The table lists the lattice parameter c and minimum optical phonon frequency of 6 crystals of space group Fmm2, calculated with PBE in GPAW.

```
crystal	c (Å)	min. optical phonon at Γ (cm⁻¹)
Li3PSe2S2	10.37	71
Cs2Cu2IBr5	10.66	21
Cs2Ag2IBr5	11.06	15
K2SnI3Br3	11.43	-37
Mg2Zn2TeSe3	11.99	64
Zn2Pb2TeSe3	13.64	35
```

The table shows no clear relation between the minimum optical phonon frequency and the lattice parameter c. The 3 crystals that contain selenium have a mean minimum optical phonon frequency of 57 cm⁻¹. The others have a mean minimum optical phonon frequency of 0 cm⁻¹.

Any negative entry in the phonon table represents an imaginary frequency. This signals that the structure is not stable in the form considered. Calculations of this kind do not show whether all of these crystals can be made. Some of them exist only on paper.